## Worked example on crystals that contain aluminium: density of states near the Fermi level, Fermi velocity and elastic constant C11

The values in the table were not taken from experiment but calculated with PBE in GPAW: they gave the density of states near the Fermi level, Fermi velocity and elastic constant C11 of 20 crystals that contain aluminium.

```
crystal             DOS within 0.2 eV of the Fermi level (states/eV per atom)  mean Fermi velocity (×10⁵ m/s)  C11 (GPa)
ZrAlC2 (P4/mmm)                                                           0.6                           4.367        346
AlRu2Mo (Heusler)                                                         1.0                           2.390        322
Al2CoRu (Heusler)                                                         0.5                           4.590        318
AlFe2W (Heusler)                                                          0.8                           1.837        263
AlNi2W (Heusler)                                                          0.7                           3.799        231
AlWBi (I4mm)                                                              0.3                           4.032        228
NbAlW2 (Heusler)                                                          0.9                           4.370        222
Al3Co (P4/mmm)                                                            0.5                           5.784        211
TiAl (P4/mmm)                                                             0.9                           3.644        197
Al3Ni (Cu3Au type)                                                        0.5                           6.923        188
HfAl (P4/mmm)                                                             0.7                           5.140        186
Al2CoCu (Heusler)                                                         0.5                           5.366        185
AlCu3 (Fm-3m)                                                             0.3                          11.718        134
LuZnAlPd (F-43m)                                                          0.4                           6.319        118
YZnAlPd (F-43m)                                                           0.4                           5.961        118
Al2SbAs (P-4m2)                                                           0.4                           9.336        108
LaMgAlAu (F-43m)                                                          0.4                           6.718         80
BaAlGa (P-6m2)                                                            0.7                           3.052         78
Li2AlAg (Heusler)                                                         0.3                          10.293         48
Li2AlIn (Heusler)                                                         0.3                          11.377         44
```

The elastic constant C11 was highest for ZrAlC2 and lowest for Li2AlIn, with values of 346 GPa and 44 GPa. As a rule, though not without exceptions, the crystals with the higher Fermi velocity were those with the lower elastic constant C11. One exception was Al3Co. Its Fermi velocity of 5.784 ×10⁵ m/s was higher than the 3.052 ×10⁵ m/s of BaAlGa, but its elastic constant C11 of 211 GPa was higher than the 78 GPa of BaAlGa.

Calculations of this kind did not show whether all of these crystals can be made, and some of them exist only on paper.